The maximum gap near the Fermi level and maximum shift of a host atom of 13 hydrogen interstitials are shown below. They were computed with the unnamed code at the r2SCAN level.

```
crystal     crystal structure                                                                      defect  max. gap near the Fermi level (eV)  max. shift of a host atom (Å)
GaInSbP                P222_1                                            H interstitial, cell of 33 atoms                               0.216                           0.66
Al2In5P5N2               Imm2                                            H interstitial, cell of 29 atoms                               0.406                           0.30
MgNb2S4                  Pnnm                                            H interstitial, cell of 29 atoms                               0.437                           0.06
Cd6SnO8                 Fm-3m                                            H interstitial, cell of 31 atoms                               0.439                           0.54
LuHS                   P4/nmm                                            H interstitial, cell of 25 atoms                               0.808                           0.13
Zn5Te3S2                  R3m                                            H interstitial, cell of 31 atoms                               1.008                           0.62
HfSiC2                 P6_3mc  H interstitial, +0.8% biaxial strain in the (0001) plane, cell of 33 atoms                               1.303                           0.85
FeS2                     Pnnm                                            H interstitial, cell of 49 atoms                               1.333                           0.09
Ag4Br3Cl                Pm-3m                                            H interstitial, cell of 33 atoms                               1.431                           0.90
Al2GaP3                  Imm2                                            H interstitial, cell of 31 atoms                               1.544                           0.84
GaInCdSe4                 I-4                                            H interstitial, cell of 36 atoms                               1.546                           0.40
RbZnF3       cubic perovskite                                            H interstitial, cell of 36 atoms                               4.466                           0.35
Al2O3                     R-3                                            H interstitial, cell of 71 atoms                               6.753                           0.32
```

Among these crystals, the maximum shift of a host atom is largest for the H interstitial in Ag4Br3Cl and smallest for the H interstitial in MgNb2S4. The values are 0.90 Å and 0.06 Å. Knowing the maximum shift of a host atom of a crystal in this table says little about its maximum gap near the Fermi level. Averaged over the 4 crystals that contain sulfur, the maximum shift of a host atom is 0.23 Å. Averaged over the others, it is 0.57 Å.